Crystals of space group Amm2 and their bulk modulus, transverse speed of sound and shear modulus

The following table contains calculated values: the bulk modulus, transverse speed of sound and shear modulus of 8 crystals of space group Amm2, obtained with PET-OMat-S in UPET 0.3.1.

```
crystal      bulk modulus (GPa)  transverse speed of sound (km/s)  shear modulus (GPa)
Fe8Te6SeS                 27.92                              1.71                18.13
Y3Sc3FeSb2                62.03                              2.52                33.49
Al4SbAsP2                 67.10                              3.40                37.10
Ni2Pt4SiGe2              172.21                              1.85                46.50
Zr3V2MoSi3               155.23                              3.62                80.57
TaNb4W8Mo                245.77                              2.43                88.57
MnCoB2                   246.43                              4.30               129.96
B4PN3                    265.50                              8.29               225.04
```

A tendency can be seen in the table: a higher transverse speed of sound mostly comes with a higher shear modulus. Compare Y3Sc3FeSb2 with Ni2Pt4SiGe2. The transverse speed of sound is higher for Y3Sc3FeSb2 (2.52 km/s, against 1.85 km/s), while the shear modulus of Y3Sc3FeSb2 is lower (33.49 GPa, against 46.50 GPa).